# Table of density, volume per atom and density of states near the Fermi level for crystals of space group P4/mmm

Table lists 9 crystals of space group P4/mmm with density, volume per atom and density of states near the Fermi level, calculated with PBE in VASP. The mean atomic mass needs no calculation and is given from the formula.

```
crystal,density (g/cm³),mean atomic mass (u),volume per atom (Å³),DOS within 0.2 eV of the Fermi level (states/eV per atom)
Ca2TaSbO6,5.550,47.89,14.33,0.15
BaCa2PbSe,4.341,100.73,38.53,0.23
Al2PtIr,12.824,110.32,14.28,0.24
Ba2VRuO6,6.746,52.27,12.87,0.35
HfMoC2,10.898,74.62,11.37,0.41
TiCoGe2,7.452,63.02,14.04,0.71
AlFeNi2,7.053,50.05,11.78,0.81
CoRh,10.617,80.92,12.66,1.27
Co3NiRu4,10.636,79.97,12.49,1.61
```

Where the volume per atom is larger, the density of states near the Fermi level is mostly lower. CoRh and HfMoC2 go against the trend. Volume per atom: 12.66 Å³ and 11.37 Å³. Density of states near the Fermi level: 1.27 states/eV per atom and 0.41 states/eV per atom, so the density of states near the Fermi level of CoRh is higher.